Mean nearest-neighbour distance, Poisson's ratio and Debye temperature calculated for crystals that contain tantalum

The table below gives the mean nearest-neighbour distance, Poisson's ratio and Debye temperature for 14 crystals that contain tantalum. All values were obtained from SevenNet-l3i5 calculations carried out in SevenNet.

```
crystal,structure,mean nearest-neighbour distance (Å),Poisson's ratio,elastic Debye temperature (K)
TaAl2Cu,P4/mmm,2.74,0.3477,334
Ta2W2Si7Ge,Imm2,2.66,0.3003,424
Ta3S4,P6_3/m,2.48,0.2736,301
TaCoSi,half-Heusler,2.45,0.4130,247
Ta3AlC,Pm-3m,2.31,0.3638,327
Cs2TaNbO6,P4/mmm,2.24,0.2424,520
TaNbC2,C2/m,2.24,0.2780,569
TaMoC2,Pmm2,2.23,0.2331,541
TaTeF2,P4/mmm,2.22,0.3134,285
Ba2TaGaO6,Fm-3m,2.20,0.2722,450
Ba2TaRuO6,P4/mmm,2.17,0.2976,429
TiTa2Cr2C5,I4/mmm,2.09,0.2642,608
KLiTa2O6,R3,2.03,0.3013,284
ZrTa2Si9C12,P31m,1.93,0.2987,616
```

A higher Poisson's ratio is, for most of the crystals, accompanied by a lower Debye temperature. For ZrTa2Si9C12 and Cs2TaNbO6 the trend is reversed: ZrTa2Si9C12 has the higher Poisson's ratio of the two (0.2987 against 0.2424), while its Debye temperature is higher (616 K against 520 K). Separating the 3 crystals that contain silicon from the rest gives mean values of the Poisson's ratio of 0.3373 and 0.2898, respectively. Of all entries, the Poisson's ratio is highest for TaCoSi, at 0.4130, and lowest for TaMoC2, at 0.2331.